The table below gives the ionisation energy and minimum direct gap of 15 films that contain sulfur. All values come from PBE0@PBE calculations carried out in GPAW. A relaxation with PBE precedes these calculations and fixes the crystal structures.

| crystal | crystal structure | film | ionisation energy (eV) | minimum direct gap (eV) |
|---|---|---|---|---|
| Cd4SeS3(010) | Cm | 8.5 Å | 7.0 | 3.290 |
| SrCaTeS(11-20) | R3m | 6.6 Å | 5.0 | 2.829 |
| CdS(10-10) | wurtzite | 10.9 Å | 7.0 | 3.032 |
| SrS(001) | – | 12 Å, Sr at the surface | 5.7 | 4.340 |
| CdHgS2(11-20) | R3m | 10.5 Å | 6.8 | 2.425 |
| Al2SeS(100) | Pmn2_1 | 11.2 Å | 6.1 | 2.610 |
| Mg3TeSeS(11-20) | P3m1 | 6.4 Å | 6.5 | 3.834 |
| Cd3Te2S(10-10) | – | 12 Å, S at the surface | 6.4 | 2.313 |
| Pb5SeS4(010) | C2/m | 4.3 Å | 5.7 | 3.194 |
| Al2CS(11-20) | R3m | 3.5 Å | 5.8 | 3.365 |
| Mg2SO(110) | P4/mmm | 9.7 Å | 7.0 | 5.172 |
| In2SeS(100) | Pmn2_1 | 8.2 Å | 6.7 | 2.835 |
| SnS2(001) | Fd-3m | 10.6 Å | 7.0 | 2.484 |
| ZnS(10-10) | wurtzite | 6.7 Å | 7.2 | 4.207 |
| Zn2SeS(010) | Pmc2_1 | 6.8 Å | 6.8 | 3.556 |

The ionisation energy spans a range from 5.0 eV for SrCaTeS(11-20) to 7.2 eV for ZnS(10-10). Knowing the ionisation energy of a crystal in this table tells little about its minimum direct gap.